Calculated elastic constant C11, elastic constant C33 and density for crystals of three elements

Listed are 13 crystals of three elements with their elastic constant C11, elastic constant C33 and density, as calculated in MACE with MACE-MPA-0.

| crystal | structure | C11 (GPa) | C33 (GPa) | density (g/cm³) |
|---|---|---|---|---|
| VWN2 | P-6m2 | 578.26 | 587 | 11.7 |
| Ti4NiIr5 | P4/mmm | 163.55 | 366 | 13.7 |
| CoPtW6 | P4/mmm | 311.81 | 315 | 18.6 |
| MnFe2Ni9 | P4/mmm | 294.59 | 293 | 8.5 |
| Fe2Co2Pt | R3m | 335.63 | 289 | 11.1 |
| TiNiSi2 | P4/mmm | 247.05 | 269 | 5.4 |
| MnCoP | P-62m | 270.96 | 246 | 7.2 |
| Ta3Mn3Sn2 | P-6m2 | 171.56 | 167 | 11.4 |
| CaTa2Pb2 | P4/nmm | 62.32 | 152 | 10.8 |
| La2NiS4 | I4/mmm | 113.83 | 148 | 4.9 |
| CuPbS2 | P4/mmm | 97.78 | 118 | 6.7 |
| HoScSb2 | R-3m | 113.66 | 100 | 6.9 |
| AgInTe2 | R3m | 49.59 | 54 | 5.6 |

Where the density was higher, the elastic constant C33 was mostly higher too. The comparison of Ta3Mn3Sn2 with MnFe2Ni9 ran the other way. With 11.4 g/cm³ against 8.5 g/cm³, Ta3Mn3Sn2 had the higher density, yet its elastic constant C33 of 167 GPa was lower than the 293 GPa of MnFe2Ni9. The 3 crystals that contain cobalt had a mean density of 12.3 g/cm³, the others one of 8.6 g/cm³.